Table of elastic constant C44, density, elastic constant C13 and bulk modulus for crystals that contain nickel

The elastic constant C44, density, elastic constant C13 and bulk modulus of 11 crystals that contain nickel were calculated with MACE-MPA-0 in MACE and are tabulated below.

<table>
<tr><th>crystal</th><th>structure</th><th>C44 (GPa)</th><th>density (g/cm³)</th><th>C13 (GPa)</th><th>bulk modulus (GPa)</th></tr>
<tr><td>NiRu</td><td>P4/mmm</td><td>159.8</td><td>10.646</td><td>203.51</td><td>253.6</td></tr>
<tr><td>NiWSi2</td><td>P4/mmm</td><td>52.8</td><td>9.724</td><td>210.62</td><td>251.9</td></tr>
<tr><td>V13Ni3</td><td>P4/mmm</td><td>62.7</td><td>6.741</td><td>165.77</td><td>197.1</td></tr>
<tr><td>Co3Ni2Pd</td><td>P3m1</td><td>89.4</td><td>9.377</td><td>105.84</td><td>196.6</td></tr>
<tr><td>Al3CoNiIr</td><td>P3m1</td><td>65.0</td><td>8.567</td><td>115.01</td><td>193.6</td></tr>
<tr><td>Fe9Ni2Pt</td><td>P4/mmm</td><td>120.2</td><td>9.220</td><td>183.00</td><td>191.8</td></tr>
<tr><td>Ni4CuAuSn2</td><td>R-3m</td><td>27.7</td><td>10.784</td><td>106.51</td><td>154.2</td></tr>
<tr><td>Al3Ni2Cu3</td><td>P-6m2</td><td>42.6</td><td>6.098</td><td>60.02</td><td>129.5</td></tr>
<tr><td>CoNiS2</td><td>P-3m1</td><td>7.9</td><td>5.770</td><td>76.98</td><td>114.8</td></tr>
<tr><td>Ni5CuSe6</td><td>R-3</td><td>15.9</td><td>7.241</td><td>79.85</td><td>104.7</td></tr>
<tr><td>Mn2NiHg3</td><td>P4/mmm</td><td>50.3</td><td>12.232</td><td>88.88</td><td>89.8</td></tr>
</table>

NiRu has the highest bulk modulus in the table, at 253.6 GPa, and Mn2NiHg3 the lowest, at 89.8 GPa. The bulk modulus broadly follows the elastic constant C13: crystals whose elastic constant C13 is higher mostly have a higher bulk modulus. Mn2NiHg3 departs from this: its elastic constant C13 is higher than that of Al3Ni2Cu3 (88.88 GPa against 60.02 GPa), yet its bulk modulus is lower (89.8 GPa against 129.5 GPa). The mean bulk modulus is 129.5 GPa for the 3 crystals that contain copper and 186.2 GPa for the remainder.